# Crystals that contain oxygen: maximum atomic spin moment and band gap

Below are 10 crystals that contain oxygen with their maximum atomic spin moment and band gap, all computed at the r2SCANh level using the unnamed code. Before these calculations, the crystal structures were relaxed with PBE.

| crystal | structure | max. spin moment of an atom (μB) | band gap (eV) |
|---|---|---|---|
| Li2VO3 | Cc | 0.834 | 1.2 |
| TaVO4 | Cmc2_1 | 1.581 | 2.6 |
| La2NiSnO6 | P2_1/c | 1.712 | 3.9 |
| NaCrO2 | C2/m | 2.476 | 4.2 |
| NaMnO2 | C2/m | 3.286 | 3.4 |
| La2GaFeO6 | R-3 | 4.013 | 2.9 |
| La2AlFeO6 | R-3 | 4.020 | 3.2 |
| La2FeBiO6 | R-3 | 4.032 | 2.0 |
| La2ScFeO6 | R-3 | 4.034 | 2.9 |
| V2MnFeO7 | C2 | 4.045 | 0.5 |

- Of all entries, NaCrO2 has the largest band gap, at 4.2 eV, and V2MnFeO7 the smallest, at 0.5 eV.
- Here the maximum atomic spin moment does not follow the band gap in any obvious way.
- Taken as a group, the 3 crystals that contain vanadium have a mean band gap of 1.4 eV, while the others have one of 3.2 eV.

Calculations of this kind do not show whether all of these crystals can be made, and some exist only on paper.